## Computed change in volume per atom and distance to the site's neighbours of silicon-doped crystals

This table collects calculated change in volume per atom and distance to the site's neighbours for 21 silicon-doped crystals. The calculations used SevenNet-l3i5+D3(BJ) and were carried out in SevenNet.

| crystal | crystal structure | defect | change in volume (%) | mean distance to neighbours (Å) |
|---|---|---|---|---|
| Ga3InAs4 | R3m | Si-doped, cell of 48 atoms | 0.0 | 2.416 |
| Ga4As2PN | I-4 | Si-doped, cell of 32 atoms | 4.4 | 2.341 |
| Ga3InS4 | P3m1 | Si-doped, cell of 32 atoms | -0.6 | 2.287 |
| ScAlGaInO6 | R3 | Si-doped, cell of 40 atoms | -0.6 | 1.849 |
| GaSe | P-6m2 | Si-doped, cell of 32 atoms | -0.9 | 2.395 |
| Pd3P2S8 | P-3m1 | Si-doped, cell of 26 atoms | -0.1 | 2.138 |
| Ga3InSe4 | P3m1 | Si-doped, cell of 32 atoms | -0.8 | 2.401 |
| Ag3SbS3 | R3c | Si-doped, cell of 28 atoms | -3.8 | 2.165 |
| TiPI | P3m1 | Si-doped, cell of 27 atoms | -0.5 | 2.499 |
| Sb2TeSe2 | R-3m | Si-doped, cell of 35 atoms | -0.7 | 2.730 |
| GaP | zinc blende | Si-doped, cell of 32 atoms | 0.6 | 2.383 |
| Al5As3P2 | R3m | Si-doped, cell of 30 atoms | -0.4 | 2.348 |
| AlInBi2 | P-4m2 | Si-doped, cell of 32 atoms | 0.1 | 2.720 |
| Ga3InSe2S2 | P3m1 | Si-doped, cell of 32 atoms | -1.3 | 2.396 |
| BP | I-4m2 | Si-doped, +1.6% biaxial strain in the (001) plane, cell of 32 atoms | 0.3 | 2.034 |
| Y2CS | R-3m | Si-doped, cell of 28 atoms | 2.9 | 2.710 |
| AlIn2N3 | P3m1 | Si-doped, cell of 24 atoms | -0.6 | 1.847 |
| La2MgGeO6 | R-3 | Si-doped, cell of 40 atoms | -1.5 | 1.818 |
| Al3Ga2InP6 | Cm | Si-doped, cell of 36 atoms | -0.6 | 2.279 |
| GaInAs2 | P3m1 | Si-doped, cell of 36 atoms | 0.0 | 2.488 |
| SbSI | Pnma | Si-doped, cell of 24 atoms | -0.1 | 2.184 |

Sorting by change in volume per atom does not produce any recognizable order in the distance to the site's neighbours. Si-doped Ga4As2PN shows the largest change in volume per atom in the table (4.4 %). The smallest change in volume per atom belongs to Si-doped Ag3SbS3 (-3.8 %). Splitting the table, the 3 crystals that contain antimony give a mean change in volume per atom of -1.5 % and the others a mean of 0.0 %.